**Table of maximum zone-centre phonon frequency without LO shift, mean nearest-neighbour distance and minimum optical phonon frequency for crystals that contain boron**

Each of the 13 crystals that contain boron in the table was calculated with SevenNet-l3i5 in SevenNet, and the columns give the maximum zone-centre phonon frequency without LO shift, mean nearest-neighbour distance and minimum optical phonon frequency that came out.

| crystal | structure | max. phonon at Γ, no LO shift (cm⁻¹) | mean nearest-neighbour distance (Å) | min. optical phonon at Γ (cm⁻¹) |
|---|---|---|---|---|
| Mn2GaB2 | Cmmm | 818.3 | 2.0218 | 157.8 |
| InB3N4 | P3m1 | 1299.7 | 1.6241 | 99.2 |
| CrW3B8 | P3m1 | 783.9 | 1.9246 | 64.0 |
| GaBSbAs | R3m | 555.0 | 2.2378 | 73.8 |
| B3AsO6 | C2 | 1407.8 | 1.4187 | 99.8 |
| AlIn2B3N6 | P31m | 1090.9 | 1.6889 | -353.4 |
| ZrIr3B2 | P6/mmm | 593.1 | 2.3629 | -26.7 |
| ThOs2B2 | Fddd | 800.5 | 2.2570 | 53.0 |
| GaInBAs3 | P3m1 | 619.6 | 2.3260 | 43.6 |
| MnCoB8 | P2/m | 874.2 | 1.7787 | 141.6 |
| CoNiB2 | Amm2 | 690.6 | 1.9538 | 176.3 |
| MnFe2NiB2 | Cmm2 | 557.6 | 2.1325 | 56.9 |
| In3BN4 | P3m1 | 1101.5 | 1.9512 | -355.1 |

ZrIr3B2 has the largest mean nearest-neighbour distance in the table, at 2.3629 Å, and B3AsO6 has the smallest mean nearest-neighbour distance, at 1.4187 Å. If you compare two crystals from the table, the one with the larger mean nearest-neighbour distance usually has the lower maximum zone-centre phonon frequency without LO shift. An example that breaks the trend is Mn2GaB2, which has a larger mean nearest-neighbour distance than CrW3B8 (2.0218 Å and 1.9246 Å) but a maximum zone-centre phonon frequency without LO shift that is higher (818.3 cm⁻¹ and 783.9 cm⁻¹). The mean nearest-neighbour distance of CoNiB2 (1.9538 Å) is very close to that of In3BN4 (1.9512 Å), while the maximum zone-centre phonon frequency without LO shift is clearly different: 690.6 cm⁻¹ for CoNiB2 and 1101.5 cm⁻¹ for In3BN4.

A word on the phonon table for those new to it: negative frequencies are how imaginary ones are written, and any structure that has them is not stable in this form.